The table contains 12 crystals of space group P-3m1 that contain nitrogen. For each crystal it shows the bulk modulus, transverse speed of sound and elastic constant C13, calculated with PET-OMat-S in UPET.

```
crystal    bulk modulus (GPa)  transverse speed of sound (km/s)  C13 (GPa)
Ti4V2CN                148.11                             3.115         69
Hf4Cr2CN               160.31                             2.529         98
YSc2N3                 177.08                             5.240         81
Ga2InN3                188.43                             3.743         80
ZrHfMoN3               256.99                             3.040        194
ZrMoN2                 258.88                             4.300        213
NbCrRu4N6              278.58                             2.808        176
HfMo2N3                291.41                             3.023        250
HfRu2N3                294.00                             3.579        183
ZrWMo2N4               305.38                             4.456        189
RuMoN2                 307.43                             3.491        240
NbMoN2                 319.51                             4.751        203
```

When the crystals are compared by bulk modulus, those with a higher bulk modulus mostly also have a higher elastic constant C13. HfRu2N3 and ZrMoN2 do not follow this tendency. HfRu2N3 has the higher bulk modulus (294.00 GPa against 258.88 GPa), but its elastic constant C13 is lower (183 GPa against 213 GPa). The elastic constant C13 is highest for HfMo2N3, at 250 GPa, and lowest for Ti4V2CN, at 69 GPa.